For 9 films that contain chromium we calculated the work function and net spin moment per atom with PBEsol, using SIESTA. The results are collected in the table below. Keep in mind that the geometries come from an earlier relaxation with PBE.

| crystal | crystal structure | film | work function (eV) | net moment per atom (μB) |
|---|---|---|---|---|
| CrSb(11-20) | NiAs type | 8.0 Å | 4.5 | 1.5 |
| CrTe(11-20) | NiAs type | 4.1 Å | 4.3 | 2.0 |
| VCrBC(110) | – | 8 Å, Cr at the surface | 4.9 | 0.0 |
| Cr3Se4(001) | C2/m | 11.4 Å | 4.8 | 1.4 |
| CrAgSe2(11-20) | R3m | 3.8 Å | 5.0 | 0.8 |
| Cr3Fe2B5(001) | – | 7 Å, Fe at the surface | 4.7 | 0.4 |
| CrMoSiGe(001) | P2_1 | 9.7 Å | 4.1 | 0.3 |
| ZrTiCrN3(010) | Imm2 | 8.8 Å | 3.0 | 0.4 |
| CrNiTe2(010) | Imm2 | 5.7 Å | 4.6 | 0.9 |

The net spin moment per atom and the work function of these crystals do not follow each other in any clear way. The work function spans a range from 3.0 eV for ZrTiCrN3(010) up to 5.0 eV for CrAgSe2(11-20).